# Computed band gap, lattice parameter c, volume per atom and formation energy in crystals of space group R3m that contain fluorine

For 7 crystals of space group R3m that contain fluorine, the band gap, lattice parameter c, volume per atom and formation energy were calculated with PBE in Quantum ESPRESSO, and the results are collected in the table. Calculations of this kind do not show whether all of these crystals can be made, and some of them exist only on paper.

\begin{tabular}{lrrrr}
\hline
crystal & band gap (eV) & c (Å) & volume per atom (Å³) & formation energy (eV/atom) \\
\hline
Y2ClF & 0.0 & 24.18 & 24.30 & -1.98 \\
Ca2ClF3 & 5.9 & 23.81 & 17.38 & -3.56 \\
HfPbO2F2 & 3.5 & 20.64 & 14.27 & -2.81 \\
BaHfO2F2 & 4.7 & 20.60 & 14.98 & -3.41 \\
SrHfO2F2 & 4.7 & 19.58 & 13.60 & -3.53 \\
CaHfO2F2 & 4.6 & 18.85 & 12.55 & -3.57 \\
Hg2AsF & 0.0 & 18.59 & 26.82 & -0.41 \\
\hline
\end{tabular}

The largest volume per atom in the table belongs to Hg2AsF (26.82 Å³), the smallest to CaHfO2F2 (12.55 Å³). The formation energy generally follows the volume per atom. A larger volume per atom usually comes with a higher formation energy, though not in every case. The trend does not hold everywhere. Compared with HfPbO2F2, Ca2ClF3 has a larger volume per atom (17.38 Å³ against 14.27 Å³), but its formation energy is lower (-3.56 eV/atom against -2.81 eV/atom). A steady rise in volume per atom is seen in CaHfO2F2 12.55 Å³, SrHfO2F2 13.60 Å³, BaHfO2F2 14.98 Å³, where one element moves down its group and the rest stays unchanged.